### Computed formation energy and lattice parameter a across crystals of space group I-42m that contain sulfur

This page gives calculated formation energy and lattice parameter a for 7 crystals of space group I-42m that contain sulfur. The calculations were done in MACE at the MACE-MPA-0+D3(BJ) level. Unlike the other columns, the mean atomic mass needs no calculation beyond the formula.

```
crystal    formation energy (eV/atom)  mean atomic mass (u)  a (Å)
Si3GeS8                        -0.613                  34.4   4.80
SiGe3S8                        -0.455                  41.9   4.88
ZnGa2S4                        -0.828                  47.6   5.19
Cu2ZnSnS4                      -0.525                  54.9   5.40
Zn2SeS                         -0.770                  60.4   5.53
ZrHf2SnS8                      -1.254                  68.6   6.15
Rb3NbS4                        -1.180                  59.7   6.99
```

- SiGe3S8 comes out with the highest formation energy, at -0.455 eV/atom, while ZrHf2SnS8 has the lowest formation energy, at -1.254 eV/atom.
- On the whole, the formation energy and the lattice parameter a move in opposite directions: a higher formation energy tends to come with a smaller lattice parameter a.
- SiGe3S8 and Si3GeS8 do not follow this. The formation energy of SiGe3S8 is higher (-0.455 eV/atom versus -0.613 eV/atom), but its lattice parameter a of 4.88 Å is larger than the 4.80 Å of Si3GeS8.